A table of crystals of space group Pm: bulk modulus, Young's modulus, Poisson's ratio and Debye temperature

What follows is a set of 12 crystals of space group Pm, with the bulk modulus, Young's modulus, Poisson's ratio and Debye temperature of each worked out by calculation with EAM in LAMMPS 22 Jul 2025.

| crystal | bulk modulus (GPa) | Young's modulus (GPa) | Poisson's ratio | elastic Debye temperature (K) |
|---|---|---|---|---|
| Fe3Ni5 | 150 | 158.05 | 0.325 | 394 |
| AlW2Mo3 | 216 | 253.65 | 0.304 | 380 |
| TaW5Mo2 | 283 | 350.18 | 0.294 | 375 |
| Co2Ni8PdPt | 185 | 179.55 | 0.338 | 371 |
| Co10AgPd3 | 173 | 155.90 | 0.349 | 353 |
| Co3Ni3Pd2 | 160 | 150.57 | 0.343 | 350 |
| Fe3Pd5 | 176 | 147.36 | 0.360 | 317 |
| Fe6Co2Ni3Pt | 150 | 117.96 | 0.369 | 310 |
| FeNi2Pt | 193 | 154.94 | 0.366 | 307 |
| Fe3Pt5 | 219 | 170.65 | 0.370 | 265 |
| Fe7Ni3Pt4 | 171 | 117.83 | 0.385 | 262 |
| CoCuAu2Pd2 | 171 | 120.53 | 0.382 | 244 |

Of all the crystals here, Fe3Ni5 has the highest Debye temperature, at 394 K, and CoCuAu2Pd2 the lowest Debye temperature, at 244 K. Where the Poisson's ratio is higher, the Debye temperature is usually lower. The trend is not without exceptions. The Poisson's ratio of Fe3Ni5 is higher than that of TaW5Mo2, 0.325 compared with 0.294, but the Debye temperature of Fe3Ni5 is higher: 394 K against 375 K.